The table summarizes SCAN results from VASP for the band gap, volume per atom and effective hole mass of 8 crystals of four elements.

```
crystal    structure  band gap (eV)  volume per atom (Å³)  hole mass (mₑ)
AlGa2As2P       P3m1            1.3                  21.9            0.17
GaAgHg2S4     Pmn2_1            0.5                  23.5            0.23
CsLuCdS3        Cmcm            3.2                  27.8            0.74
Zr2CdHgS6        R32            1.1                  22.5            0.77
La2AlBiO6      P-6m2            2.5                  15.7            1.05
LuScAl2O6     P2_1/c            3.7                  11.0            1.25
LuYTa2O8          P2            4.5                  12.0            1.81
BaHfAs2O8      P-3m1            4.5                  16.1            1.93
```

Of all entries, BaHfAs2O8 shows the largest effective hole mass, 1.93 mₑ, and AlGa2As2P the smallest, 0.17 mₑ. There is a general trend for the effective hole mass to be larger where the band gap is larger. AlGa2As2P does not fit this tendency: its band gap is larger than that of GaAgHg2S4 (1.3 eV against 0.5 eV), yet its effective hole mass is smaller (0.17 mₑ against 0.23 mₑ).